The following table contains the calculated formation energy and elastic constant C12 for 11 crystals of space group P-6m2 that contain arsenic. All values were obtained with MACE-MPA-0 in MACE 0.3.16.

```
crystal    formation energy (eV/atom)  C12 (GPa)
Zn4As2Se                       −0.209      46.00
Ca3NbAs2C                      −0.298      66.20
TbInAs                         −0.481     104.98
Y2Be3As4                       −0.547      43.96
CaCdAsI                        −0.663      39.12
TbGaAs                         −0.685     102.87
Sr2Au2AsP                      −0.921      45.80
KSr2AsCl2                      −1.751      22.46
CsCa4AsO3                      −1.955      50.85
RbCa4AsO3                      −1.969      53.98
KCa4AsO3                       −1.976      58.67
```

A comparison of the elastic constant C12 with the formation energy revealed no systematic connection for these crystals. In the series KCa4AsO3 58.67 GPa, RbCa4AsO3 53.98 GPa, CsCa4AsO3 50.85 GPa, where only one element changed down a group, the elastic constant C12 decreased at each step.